Point defects in crystals that contain chromium: distance to the site's neighbours and change in volume per atom

The table lists the distance to the site's neighbours and change in volume per atom of 10 point defects in crystals that contain chromium. All values were calculated with PET-MAD-S 1.6 in UPET 0.3.1.

```
crystal     crystal structure                                           defect  mean distance to neighbours (Å)  change in volume (%)
ScCrC2               P6_3/mmc                        N-doped, cell of 32 atoms                             1.53                -0.651
CrWN2                    Pmm2  25% Nb, −1.6% biaxial strain in the (001) plane                             2.14                 0.165
CrMoCN                  P-6m2                        B-doped, cell of 32 atoms                             2.16                 0.525
Ta3CrMo2N6               P3m1                                          5.56% O                             2.26                 0.015
CrMo3C2N2               P-3m1                        S-doped, cell of 32 atoms                             2.33                 3.047
Cr3Ga                   Pm-3n                                         12.5% Ge                             2.53                -0.080
Cr3Ir                   Pm-3n                                         12.5% Ru                             2.55                 0.005
Cr3Ge                   Pm-3n                                          4.17% V                             2.66                 0.640
Cr2Al                  I4/mmm                                         11.1% Si                             2.68                -1.248
HfCrFe2                P4/mmm                                         12.5% Zr                             2.81                 0.174
```

Sorting the crystals by change in volume per atom does not put them in any clear order of distance to the site's neighbours. The largest change in volume per atom in the table belongs to S-doped CrMo3C2N2, with 3.047 %. The smallest belongs to Cr2Al with 11.1% Si, with -1.248 %. Split the table into the 3 crystals that contain molybdenum and the others. The mean change in volume per atom is 1.196 % in the first group. It is -0.142 % in the second.